**Computed effective hole mass, effective electron mass and minimum direct gap of crystals that contain nitrogen**

We report the effective hole mass, effective electron mass and minimum direct gap of 11 crystals that contain nitrogen. All values were computed with optB88-vdW in CP2K. We used structures relaxed previously with PBEsol.

```
crystal           hole mass (mₑ)  electron mass (mₑ)  minimum direct gap (eV)
Sc5GaN6 (P2/m)             0.385                0.23                    0.344
Sc2AlN3 (I4/mmm)           0.347                0.22                    0.423
Sc5InN6 (P2/m)             0.452                0.28                    0.549
YSc3InN5 (Imm2)            0.466                0.31                    0.734
Na6I3N (Fm-3m)             3.770                0.21                    0.761
Al2In3BN6 (Cm)             0.575                0.18                    1.024
YScGa2N4 (R3m)             0.525                0.32                    1.092
Al2GaInBN5 (R3m)           0.670                0.29                    1.140
ScInN2 (P-4m2)             1.097                0.27                    1.982
Sc3Al2BN6 (Cm)             1.291                0.88                    2.518
Si3N4 (P6_3/m)             1.013                0.50                    4.585
```

We observe a positive trend between the effective hole mass and the minimum direct gap. Exceptions may occur. Compare Na6I3N with Al2GaInBN5. The effective hole mass is larger for Na6I3N (3.770 mₑ against 0.670 mₑ). The minimum direct gap is smaller for Na6I3N (0.761 eV against 1.140 eV). Si3N4 has the largest minimum direct gap in the table, at 4.585 eV. Sc5GaN6 has the smallest, at 0.344 eV.